The table below lists Fermi velocity, density, net spin moment per atom and density of states near the Fermi level for 9 crystals that contain nickel, calculated with r2SCAN in VASP 6.6.1.

```
crystal                mean Fermi velocity (×10⁵ m/s)  density (g/cm³)  net moment per atom (μB)  DOS within 0.2 eV of the Fermi level (states/eV per atom)
AlCoNi (half-Heusler)                             2.1             5.89                      0.67                                                       1.40
MnNi2Sb (Heusler)                                 4.8             8.91                      1.07                                                       0.49
Ni2Pd (P-3m1)                                     3.0            10.09                      0.62                                                       1.24
TmNiSb (half-Heusler)                             0.5             9.28                      0.62                                                       2.92
FeCoNi2 (P-3m1)                                   3.3             8.85                      1.52                                                       0.91
TmNiAs (half-Heusler)                             0.4             9.21                      0.64                                                       2.83
TmNiP (half-Heusler)                              0.4             8.44                      0.65                                                       2.78
Fe2Ni (CdI2 type)                                 3.2             8.20                      2.11                                                       0.91
CoNi (P4/mmm)                                     4.6             9.20                      1.27                                                       0.69
```

- As a tendency, the crystals whose density of states near the Fermi level is higher show a smaller net spin moment per atom.
- An exception is found in Fe2Ni and MnNi2Sb: the density of states near the Fermi level of Fe2Ni is higher (0.91 states/eV per atom against 0.49 states/eV per atom), but its net spin moment per atom of 2.11 μB is larger than the 1.07 μB of MnNi2Sb.
- A mean net spin moment per atom of 0.64 μB is found for the 3 crystals that contain thulium, and one of 1.21 μB for the others.